# Table of maximum gap near the Fermi level and maximum atomic spin moment for point defects in crystals that contain germanium

Scope: 8 point defects in crystals that contain germanium. Quantities: maximum gap near the Fermi level and maximum atomic spin moment. Method: r2SCAN, run in VASP. Structures: relaxed in advance with PBE, not with the method used for these values.

| crystal | crystal structure | defect | max. gap near the Fermi level (eV) | max. spin moment of an atom (μB) |
|---|---|---|---|---|
| Si5GeN8 | Pm | Si vacancy (site 4 of 5), cell of 27 atoms | 3.238 | 0.7 |
| SiGeO4 | I-4 | Al-doped, +2.25% biaxial strain in the (001) plane, cell of 24 atoms | 4.910 | 0.2 |
| Ge3N4 | Fd-3m | 6.25% C | 1.328 | 0.3 |
| Si2GeN4 | P1 | In-doped, cell of 28 atoms | 3.655 | 0.2 |
| Zr3GeO8 | I-42m | Zr vacancy (8-fold site), cell of 23 atoms | 4.009 | 0.6 |
| SiGe5N8 | Pm | Ge vacancy (site 2 of 5), cell of 27 atoms | 1.234 | 0.8 |
| Si3Ge3N8 | R3 | Ge vacancy, cell of 27 atoms | 1.883 | 0.6 |
| Mg2SiGeO6 | R3 | Mg-on-Ge antisite, cell of 40 atoms | 4.933 | 0.2 |

Most crystals with a larger maximum gap near the Fermi level show a smaller maximum atomic spin moment. Compare the Si vacancy in Si5GeN8 and Ge3N4 with 6.25% C. The maximum gap near the Fermi level is 3.238 eV for the Si vacancy in Si5GeN8 and 1.328 eV for Ge3N4 with 6.25% C, and the maximum atomic spin moment is 0.7 μB for the Si vacancy in Si5GeN8 and 0.3 μB for Ge3N4 with 6.25% C. The crystal with the larger maximum gap near the Fermi level thus has the larger maximum atomic spin moment, against the tendency.